**Crystals that contain sulfur: effective hole mass and minimum direct gap**

For 17 crystals that contain sulfur, the effective hole mass and minimum direct gap given here were calculated with rSCAN, using VASP. The crystal structures had been relaxed with PBEsol before these calculations were performed.

| crystal | structure | hole mass (mₑ) | minimum direct gap (eV) |
|---|---|---|---|
| Sc2SO2 | P6_3/mmc | 0.9 | 3.1 |
| Lu2S3 | R-3c | 0.5 | 3.1 |
| LiAgS | Cmcm | 0.9 | 2.6 |
| MgZn4Se2S3 | R3m | 0.4 | 2.3 |
| CaPbS2 | R-3m | 0.3 | 2.1 |
| Zn2SeS | R3m | 0.3 | 2.1 |
| Mg2Cd4Se3S3 | P3m1 | 0.5 | 1.7 |
| AgBi2S3Br | P2_1/m | 0.6 | 1.6 |
| Cd4Pb2Se3S3 | P3m1 | 1.1 | 1.5 |
| Be2Cd4Se3S3 | P3m1 | 0.5 | 1.5 |
| Pb5Te2SeS2 | R3m | 1.0 | 1.4 |
| LiSbS2 | P-3m1 | 0.7 | 1.4 |
| HfTiPb2S6 | Amm2 | 0.6 | 1.3 |
| ZrTiPb2S6 | Amm2 | 0.6 | 1.2 |
| Cd2SeS | R3m | 0.3 | 1.2 |
| Pt4Te3SeS4 | R3m | 1.1 | 0.9 |
| AgAuS | Cmcm | 0.1 | 0.5 |

The values of the minimum direct gap and of the effective hole mass appear largely unrelated in the present selection.